### Maximum gap near the Fermi level and substitution energy of point defects in crystals that contain nitrogen

Below are the maximum gap near the Fermi level and substitution energy of 16 point defects in crystals that contain nitrogen. The values come from PBE calculations done in VASP, not from measurement.

| crystal | crystal structure | defect | max. gap near the Fermi level (eV) | substitution energy (eV) |
|---|---|---|---|---|
| Hf3Ge3N8 | P-6 | Bi-doped, cell of 28 atoms | 0.26 | 2.905 |
| Sc2GaInN4 | I4/mmm | Cd-doped, cell of 32 atoms | 0.28 | 1.718 |
| Al2GaIn2N5 | R3m | O-doped, cell of 30 atoms | 0.29 | -1.613 |
| YScN2 | P3m1 | Cd-doped, cell of 36 atoms | 0.49 | 5.793 |
| V3Bi3N8 | Pm | Sn-doped, cell of 28 atoms | 0.67 | 3.947 |
| Sc5InN6 | P2/m | O-doped, cell of 24 atoms | 0.69 | -2.744 |
| Si3GeSn2N8 | Imm2 | Ga-doped, cell of 28 atoms | 1.16 | 1.679 |
| GaAlN2 | R3m | Pb-doped, cell of 28 atoms | 1.29 | 4.405 |
| Sc4In3N7 | C2/m | O-doped, cell of 28 atoms | 1.44 | -2.422 |
| Al2GaInN4 | P-42m | Sn-doped, cell of 32 atoms | 1.61 | 1.201 |
| Sc2AlInN4 | C2/m | Ga-doped, cell of 32 atoms | 1.66 | 2.070 |
| Al2GaN3 | P3m1 | P-doped, cell of 48 atoms | 1.68 | 3.158 |
| BaSrCa2N2Cl2 | R3m | Te-doped, cell of 32 atoms | 1.83 | 2.916 |
| ScAl3N4 | Cm | Ca-doped, cell of 32 atoms | 2.50 | 3.893 |
| Si3Ge3N8 | Cc | Al-doped, cell of 28 atoms | 3.18 | -1.235 |
| LiSi2N3 | Cmc2_1 | In-doped, cell of 36 atoms | 4.21 | 5.845 |

Of all entries, In-doped LiSi2N3 has the highest substitution energy (5.845 eV), while O-doped Sc5InN6 has the lowest (-2.744 eV). In this table, the substitution energy and the maximum gap near the Fermi level show no clear relation. The mean substitution energy is -0.298 eV among the 6 crystals that contain indium and 3.331 eV among all others.

For the defect energies, the defects are taken as neutral and the atoms are exchanged with the pure elements.